A comparison of Fermi velocity and density of states near the Fermi level in elemental crystals

The table below lists the Fermi velocity and density of states near the Fermi level of 14 elemental crystals, calculated with PBE in SIESTA.

```
crystal	structure	mean Fermi velocity (×10⁵ m/s)	DOS within 0.2 eV of the Fermi level (states/eV per atom)
Na	fcc	11.090	0.444
Sn	I4/mmm	14.949	0.546
Bi	Pm-3m	16.644	0.572
K	bcc	9.505	0.652
Ir	P6_3/mmc	5.485	1.051
Ta	P6/mmm	4.508	1.073
Ta	fcc	5.537	1.218
Ta	hcp	4.954	1.276
Mo	hcp	5.083	1.324
Nb	fcc	4.891	1.541
Y	P6_3/mmc	2.404	1.628
La	fcc	4.113	1.825
Cr	fcc	3.176	1.825
La	bcc	2.856	2.925
```

Crystals with a higher Fermi velocity tend to have a lower density of states near the Fermi level, although the trend is not without exceptions. Mo and Ta (P6/mmm) go against this tendency. Mo has the higher Fermi velocity of the two (5.083 ×10⁵ m/s against 4.508 ×10⁵ m/s). Yet its density of states near the Fermi level is higher: 1.324 states/eV per atom against 1.073 states/eV per atom. With a density of states near the Fermi level of 2.925 states/eV per atom, La (bcc) stands at the top of the set. Na stands at the bottom, with 0.444 states/eV per atom.